Outward shift of the neighbours and maximum shift of a host atom computed for germanium vacancies

The table below lists the outward shift of the neighbours and maximum shift of a host atom of 18 germanium vacancies, calculated with PBEsol in the unnamed plane-wave code.

| crystal | crystal structure | defect | mean outward shift of neighbours (Å) | max. shift of a host atom (Å) |
|---|---|---|---|---|
| Sr2Ni2SiGe | Pmm2 | Ge vacancy, cell of 23 atoms | 0.24 | 0.3 |
| GeO2 | P4_2/mnm | Ge vacancy, cell of 47 atoms | 0.08 | 0.1 |
| IrGeP | Pmn2_1 | Ge vacancy, cell of 23 atoms | 0.03 | 0.3 |
| Ni7PdSi4Ge4 | Pm | Ge vacancy (next to 6 Ni and 2 Si), cell of 31 atoms | -0.01 | 0.1 |
| PdGe | Pnma | Ge vacancy, cell of 31 atoms | -0.02 | 0.1 |
| Co3NiSi3Ge | R3 | Ge vacancy, cell of 31 atoms | -0.04 | 0.1 |
| RhGe | P2_13 | Ge vacancy, cell of 31 atoms | -0.05 | 0.2 |
| GeBi2Te4 | – | Ge vacancy, sheet, cell of 27 atoms | -0.09 | 0.4 |
| LaTiGe2 | Cmcm | Ge vacancy (5-fold site), cell of 31 atoms | -0.09 | 0.2 |
| Ti6Ni16Ge7 | Fm-3m | Ge vacancy (site 2 of 2), cell of 28 atoms | -0.12 | 0.1 |
| HfFeGe | P-62m | Ge vacancy (next to 6 Fe and 3 Hf), cell of 26 atoms | -0.14 | 0.6 |
| Si3GeC2 | Cmc2_1 | Ge vacancy, cell of 23 atoms | -0.25 | 0.4 |
| Ge11Pb | P3m1 | Ge vacancy (site 5 of 11), cell of 47 atoms | -0.28 | 0.5 |
| SiGe | C2/c | Ge vacancy, cell of 63 atoms | -0.33 | 0.4 |
| Si2Ge | P3m1 | Ge vacancy (site 1 of 4), cell of 47 atoms | -0.36 | 0.6 |
| SiGe13 | R3m | Ge vacancy (site 4 of 13), cell of 41 atoms | -0.40 | 0.5 |
| Ge3Sn | P6_3mc | Ge vacancy (next to 3 Ge and 1 Sn), cell of 31 atoms | -0.51 | 1.9 |
| Si4Ge3C | P-42m | Ge vacancy (site 2 of 2), −3% biaxial strain in the (001) plane, cell of 31 atoms | -0.55 | 0.6 |

Of all entries, the Ge vacancy in Sr2Ni2SiGe shows the largest outward shift of the neighbours, 0.24 Å, and the Ge vacancy in Si4Ge3C the smallest, -0.55 Å. In general, a larger outward shift of the neighbours is accompanied by a smaller maximum shift of a host atom.

Not all crystals follow this pattern. The outward shift of the neighbours is larger for the Ge vacancy in Sr2Ni2SiGe (0.24 Å) than for the Ge vacancy in Ti6Ni16Ge7 (-0.12 Å), whereas the maximum shift of a host atom of the Ge vacancy in Sr2Ni2SiGe (0.3 Å) is larger than that of the Ge vacancy in Ti6Ni16Ge7 (0.1 Å). The mean outward shift of the neighbours is 0.02 Å for the 4 crystals that contain nickel and -0.21 Å for the rest of the set.